Crystals with the rock-salt structure: calculated lattice parameters a

The table lists the lattice parameters a of 9 crystals with the rock-salt structure, calculated with PBE+D4 in the unnamed code. The mean atomic mass is not a calculated result but follows directly from the formula.

| crystal | a (Å) | mean atomic mass (u) |
|---|---|---|
| InAs | 5.67 | 95 |
| LuN | 4.72 | 94 |
| TbN | 4.85 | 86 |
| LaS | 5.82 | 85 |
| PrN | 5.01 | 77 |
| LaN | 5.27 | 76 |
| CsH | 6.26 | 67 |
| ScAs | 5.42 | 60 |
| MgO | 4.23 | 20 |

CsH has the largest lattice parameter a in the table, at 6.26 Å, while MgO has the smallest, at 4.23 Å. The lattice parameter a shows no obvious dependence on the mean atomic mass across the table. The mean atomic mass of TbN, 86 u, is close to that of LaS, 85 u. Their lattice parameter a, however, is quite different, at 4.85 Å and 5.82 Å.